In this example, the unnamed code and r2SCAN were used to calculate the density and volume per atom for 7 crystals that contain niobium, and the results are collected in the table below. Strictly speaking, the mean atomic mass is not a result of these calculations but a value that follows from the formula. One caution: a calculation like this cannot show that all of these crystals can be made, and some of them exist only on paper.

```
crystal              density (g/cm³)  volume per atom (Å³)  mean atomic mass (u)
NbTe (NiAs type)                 8.4                  21.7                   110
Ta3Nb4VN8 (Cm)                  10.6                  10.6                    67
Ti2NbWSi4 (Pmm2)                 6.7                  15.1                    61
Nb2Cr2CN (P4mm)                  7.7                  11.3                    53
TaNb3O8 (P2/m)                   6.9                  11.8                    49
BaSrTiNbO6 (P4/nmm)              5.9                  12.9                    46
Zr2NbO6 (P-3m1)                  6.4                  10.7                    41
```

Looking down the column, Ta3Nb4VN8 has the highest density in the table (10.6 g/cm³), while BaSrTiNbO6 has the lowest (5.9 g/cm³). As a general pattern, the mean atomic mass tends to be higher where the density is higher. Some crystals may not follow it.

Not every pair follows it. Compare Ta3Nb4VN8 and NbTe: the density of Ta3Nb4VN8 is 10.6 g/cm³, that of NbTe is 8.4 g/cm³, but for the mean atomic mass we find 67 u for Ta3Nb4VN8 and 110 u for NbTe, so the mean atomic mass of Ta3Nb4VN8 is lower. Since density is mean atomic mass divided by volume per atom, heavier atoms can be outweighed by a larger volume. That is what happens for NbTe: its volume per atom is 21.7 Å³, against 10.6 Å³ for Ta3Nb4VN8, so it ends up less dense despite its heavier atoms. If we average separately, the 3 crystals that contain oxygen reach a mean density of 6.4 g/cm³, and the rest reach 8.3 g/cm³.